**Computed maximum gap near the Fermi level and distance to the site's neighbours across point defects in crystals that contain tungsten**

What follows is a table of maximum gap near the Fermi level and distance to the site's neighbours for 9 point defects in crystals that contain tungsten, computed with r2SCAN+D3(BJ) in GPAW.

| crystal | crystal structure | defect | max. gap near the Fermi level (eV) | mean distance to neighbours (Å) |
|---|---|---|---|---|
| WMoS4 | P-6m2 | V-doped, cell of 24 atoms | 0.8 | 2.356 |
| W2SeS3 | Pmm2 | Re-doped, cell of 24 atoms | 0.6 | 2.392 |
| W4Se3S5 | Pm | 25% V | 0.7 | 2.402 |
| W3MoSeS7 | P3m1 | 4.76% Sb | 0.5 | 2.746 |
| WSeS | P3m1 | 25% As | 0.3 | 2.544 |
| W2TeSeS2 | P3m1 | Mo-doped, cell of 24 atoms | 0.7 | 2.555 |
| WMo3S8 | Imm2 | Nb-doped, cell of 24 atoms | 0.4 | 2.435 |
| WSe2 | P6_3/mmc | C-doped, cell of 24 atoms | 0.2 | 2.020 |
| WS2 | P6_3/mmc | 12.5% Al | 0.6 | 2.398 |

Of all entries, V-doped WMoS4 shows the largest maximum gap near the Fermi level, 0.8 eV, and C-doped WSe2 the smallest, 0.2 eV. Maximum gap near the Fermi level and distance to the site's neighbours show no clear relation here.